For 13 crystals that contain nitrogen, the table gives the density and mean nearest-neighbour distance as MACE-MPA-0 calculations in MACE yield them. The calculations play no part in the mean atomic mass, which the formula already gives.

```
crystal	structure	density (g/cm³)	mean atomic mass (u)	mean nearest-neighbour distance (Å)
InN	WC type	8.094	64	2.372
Ga8P5N3	I4/mmm	5.534	47	2.360
ScAlIn2N4	Pmmm	6.415	45	2.218
ZrNb2MoN4	Cm	7.997	54	2.218
TaNbW2C2N2	Pmm2	13.660	87	2.198
Hf3TiCN3	P4mm	11.624	80	2.181
TaMoCN	R3m	11.695	76	2.145
Ga4AsN3	Pmm2	5.848	49	2.044
Y2AlGaN4	P3m1	4.650	41	2.044
Zr3TiN4O2	Amm2	3.949	41	1.986
MgGeN2	Pna2_1	4.251	31	1.935
Si3GeSn2N8	Pm	4.701	36	1.807
GaInC3N6	R3c	3.512	28	1.395
```

Of all entries, TaNbW2C2N2 shows the highest density (13.660 g/cm³), while GaInC3N6 shows the lowest (3.512 g/cm³). The mean atomic mass and the density mostly rise together in this table.

Compare Zr3TiN4O2 with Si3GeSn2N8: the mean atomic mass of Zr3TiN4O2, 41 u, exceeds that of Si3GeSn2N8, 36 u, yet the density of Zr3TiN4O2, 3.949 g/cm³, is lower than the 4.701 g/cm³ of Si3GeSn2N8. Although its atoms are heavier, Zr3TiN4O2 is less dense than Si3GeSn2N8. The reason is the volume per atom, which is 17.2 Å³ for Zr3TiN4O2 and 12.8 Å³ for Si3GeSn2N8. The 4 crystals that contain carbon have a mean density of 10.123 g/cm³, the others one of 5.715 g/cm³.